### Crystals of space group Cm: densities of states near the Fermi level

Below you will find 6 crystals of space group Cm. Their densities of states near the Fermi level were computed with vdW-DF-cx in SIESTA. All structures used here were first relaxed with r2SCAN. We list the mean atomic mass for reference. It is obtained from the formula alone.

```
crystal	DOS within 0.2 eV of the Fermi level (states/eV per atom)	mean atomic mass (u)
Co2Ni	1.0	58.85
Ta3NbC5	0.4	77.31
Ta3NbO5	0.3	79.53
Ta3NbN5	0.2	78.42
SiGe2C	0.1	46.34
Si4GeSn3	0.0	67.64
```

Knowing the mean atomic mass of one of these crystals tells you little about its density of states near the Fermi level. The highest density of states near the Fermi level in the table belongs to Co2Ni (1.0 states/eV per atom). The lowest density of states near the Fermi level belongs to Si4GeSn3 (0.0 states/eV per atom).